### Formation energy and density of states near the Fermi level for a set of crystals of space group C2/m

We calculated the formation energy and density of states near the Fermi level of 11 crystals of space group C2/m. The method was PBEsol, and the program was Quantum ESPRESSO. Unlike the other columns, the mean atomic mass follows directly from the formula.

```
crystal    formation energy (eV/atom)  mean atomic mass (u)  DOS within 0.2 eV of the Fermi level (states/eV per atom)
Ni3Pd2                          0.046                 77.78                                                        1.6
CoPd                            0.063                 82.68                                                        1.1
V2Co3Cu3                       -0.015                 58.67                                                        0.6
Nb3Mo5                         -0.083                 94.81                                                        0.5
Ni5Si3Ge2                      -0.310                 52.30                                                        0.5
TiTa2CrW2                      -0.057                138.24                                                        0.4
ZrTi3N4                        -1.922                 36.36                                                        0.4
HfTiN2                         -1.931                 63.59                                                        0.4
TaNb4C5                        -0.649                 61.26                                                        0.3
CuAu3Sn4                       -0.179                141.16                                                        0.3
La5PN4                         -1.352                 78.16                                                        0.1
```

In most cases, a crystal with a higher density of states near the Fermi level also has a higher formation energy. This is a tendency, not a law. Compare Ni5Si3Ge2 and TiTa2CrW2: density of states near the Fermi level 0.5 states/eV per atom and 0.4 states/eV per atom, formation energy -0.310 eV/atom and -0.057 eV/atom. Here the crystal with the higher density of states near the Fermi level has the lower formation energy, against the trend. Compare ZrTi3N4 with CuAu3Sn4 as well. Their densities of states near the Fermi level are 0.4 states/eV per atom and 0.3 states/eV per atom, so the density of states near the Fermi level of ZrTi3N4 is higher. Their formation energies are -1.922 eV/atom and -0.179 eV/atom. The formation energy of ZrTi3N4 is thus lower, which again goes against the trend.